## A table of crystals of the CsCl type and their formation energy and lattice parameter a

Below are calculated formation energy and lattice parameter a for 8 crystals of the CsCl type. The calculations used MACE-MPA-0 and ran in MACE 0.3.16. The mean atomic mass is simply worked out from the chemical formula, not from the calculations.

```
crystal  formation energy (eV/atom)   a (Å)  mean atomic mass (u)
BaCd                         -0.326  4.2470                124.87
FeRu                          0.152  2.9642                 78.46
YHg                          -0.514  3.7291                144.75
InBi                          0.057  3.8894                161.90
BaCu                          0.064  3.9654                100.44
IrW                           0.382  3.1451                188.03
HfW                           0.185  3.3601                181.17
ZnPb                          0.166  3.6539                136.29
```

BaCd has the largest lattice parameter a in the table, at 4.2470 Å. FeRu has the smallest, at 2.9642 Å. As a rule, the lattice parameter a goes down as the formation energy goes up. It is a tendency, not a law. The tendency does not hold for BaCu and YHg. With 0.064 eV/atom against -0.514 eV/atom, BaCu has the higher formation energy, but with 3.9654 Å against 3.7291 Å, its lattice parameter a is larger. A further case involves HfW and FeRu. With a formation energy of 0.185 eV/atom, HfW is ahead of FeRu, which has 0.152 eV/atom. But the lattice parameter a of HfW comes to 3.3601 Å, and that of FeRu to 2.9642 Å. So the lattice parameter a of HfW is larger.